Computed net spin moment per atom and degree of spin polarisation near the Fermi level across crystals of two elements

The table lists the net spin moment per atom and degree of spin polarisation near the Fermi level of 11 crystals of two elements, calculated with vdW-DF2 in SIESTA. A prior relaxation with PBE provided the crystal structures for these calculations.

| crystal | net moment per atom (μB) | degree of spin polarisation (%) |
|---|---|---|
| VO2 (P4_2/mnm) | 0.333 | 99.4 |
| Ni4Pd (Immm) | 0.575 | 81.2 |
| CoAg (R-3m) | 0.840 | 70.7 |
| FeGe (P2_13) | 0.572 | 64.6 |
| FePb (P2_13) | 1.234 | 54.1 |
| FeNi (P4/mmm) | 1.633 | 51.1 |
| FePt (P4/mmm) | 1.647 | 43.8 |
| FeMo2 (Fmmm) | 0.715 | 8.7 |
| FeRu (Cmmm) | 1.689 | 7.1 |
| FeRu (R-3m) | 1.060 | 5.2 |
| FeRu (CsCl type) | 1.593 | 0.7 |

The degree of spin polarisation near the Fermi level ranges from 0.7 % for FeRu (CsCl type) to 99.4 % for VO2. In this table, the net spin moment per atom tends to fall as the degree of spin polarisation near the Fermi level rises. FePb has a higher degree of spin polarisation near the Fermi level than FeMo2 (54.1 % against 8.7 %), yet its net spin moment per atom is larger: 1.234 μB against 0.715 μB. A further exception is FeNi, which has a higher degree of spin polarisation near the Fermi level than FeRu (R-3m) (51.1 % against 5.2 %) but a larger net spin moment per atom (1.633 μB against 1.060 μB). The mean degree of spin polarisation near the Fermi level is 4.3 % among the 3 crystals that contain ruthenium and 59.2 % among the others.